For 7 crystals with the rock-salt structure I calculated minimum direct gaps with PBE0. The runs were done in PySCF 2.15.1, and the results are in the table. Geometries come from an earlier relaxation with PBE. Note on the mass column: it is determined by the formula and involves no calculation.

| crystal | minimum direct gap (eV) | mean atomic mass (u) |
|---|---|---|
| CaS | 5.6 | 36.07 |
| NaCl | 7.1 | 29.22 |
| CsCl | 6.8 | 84.18 |
| KCl | 7.1 | 37.27 |
| GeTe | 1.1 | 100.11 |
| AgI | 3.9 | 117.39 |
| AgBr | 4.2 | 93.89 |

3 of the crystals contain chlorine. Their mean minimum direct gap is 7.0 eV, compared with 3.7 eV for the rest. Mean atomic mass and minimum direct gap run against each other here: a higher mean atomic mass mostly comes with a smaller minimum direct gap. Compare CsCl with CaS: mean atomic mass 84.18 u against 36.07 u, so CsCl has the higher mean atomic mass. Its minimum direct gap, 6.8 eV, is still larger than the 5.6 eV of CaS.